Computed formation energy, volume per atom and band gap for crystals that contain aluminium

All entries in the table come from PBE+D3(BJ) calculations in GPAW and give the formation energy, volume per atom and band gap of 13 crystals that contain aluminium.

```
crystal,structure,formation energy (eV/atom),volume per atom (Å³),band gap (eV)
AlGa2SbAs2,P3m1,-0.247,24.87,0.0
SrAlSi,P-6m2,-0.408,24.13,0.0
TaAlTe4,P2/m,-0.263,26.88,0.0
AlB3AsN3,P3m1,-0.742,8.70,0.0
Al3Cu,P4/mmm,-0.094,14.45,0.0
AlAuTeS,R3m,-0.321,25.39,0.0
AlPTe2S2,C2,-0.271,28.26,0.5
Al2Ga6TeSe7,P3m1,-0.545,25.23,0.5
AlCuCl2F2,P4mm,-1.754,17.01,0.9
Al5Ga3Te3Se3S2,Pm,-0.536,25.81,0.9
AlBiS3,P3m1,-0.728,23.65,1.5
AlBiO3,P4mm,-2.128,11.86,1.9
TaAlCl8,P2,-1.504,27.65,2.7
```

A larger band gap mostly goes with a lower formation energy, though not in every case. Exceptions exist. One is AlPTe2S2, whose band gap of 0.5 eV is larger than the 0.0 eV of AlB3AsN3, while its formation energy of −0.271 eV/atom is higher than the −0.742 eV/atom of AlB3AsN3. A mean formation energy of −0.387 eV/atom holds for the 5 crystals that contain tellurium, compared with −0.951 eV/atom for the remaining ones. The highest formation energy in the table belongs to Al3Cu (−0.094 eV/atom), the lowest formation energy to AlBiO3 (−2.128 eV/atom).